Calculated maximum zone-centre phonon frequency without LO shift and mean nearest-neighbour distance for crystals that contain tin

Below are the maximum zone-centre phonon frequency without LO shift and mean nearest-neighbour distance of 8 crystals that contain tin, all calculated with MACE-MPA-0 using MACE.

```
crystal	max. phonon at Γ, no LO shift (cm⁻¹)	mean nearest-neighbour distance (Å)
K2HgSnI6 (P4/mmm)	94.50	3.2501
ZrGe2Sn (P-4m2)	170.35	2.6768
NiCuAuSn (Pmn2_1)	178.98	2.6851
CsSnP (P4/nmm)	409.78	2.7735
FeCo2SnC (P4/mmm)	539.21	2.0675
Zr2HfSnO8 (P-4m2)	640.31	2.0722
ScNbSn2O6 (Amm2)	681.75	2.0093
HfGe2SnO6 (P4/mmm)	805.35	2.1797
```

The maximum zone-centre phonon frequency without LO shift is highest for HfGe2SnO6 (805.35 cm⁻¹) and lowest for K2HgSnI6 (94.50 cm⁻¹). Crystals with a higher maximum zone-centre phonon frequency without LO shift mostly have a smaller mean nearest-neighbour distance.

An exception to this is CsSnP. Its maximum zone-centre phonon frequency without LO shift (409.78 cm⁻¹) is higher than that of ZrGe2Sn (170.35 cm⁻¹), yet its mean nearest-neighbour distance (2.7735 Å) is larger than the 2.6768 Å of ZrGe2Sn. The mean maximum zone-centre phonon frequency without LO shift is 709.14 cm⁻¹ for the 3 crystals that contain oxygen and 278.56 cm⁻¹ for all other crystals in the table.